### Fermi velocity and lattice parameter a of crystals with the rock-salt structure

Here we list Fermi velocity and lattice parameter a for 7 crystals with the rock-salt structure. The calculations used PBE+D3 and were run in VASP.

\begin{tabular}{lrr}
\hline
crystal & mean Fermi velocity (×10⁵ m/s) & a (Å) \\
\hline
BP & 10.95 & 4.29 \\
LaTe & 6.36 & 6.43 \\
AgF & 1.47 & 5.00 \\
GaAs & 9.12 & 5.35 \\
LaS & 7.09 & 5.83 \\
ZnSe & 4.94 & 5.31 \\
InTe & 9.50 & 6.23 \\
\hline
\end{tabular}

In this table, the Fermi velocity says little about the lattice parameter a.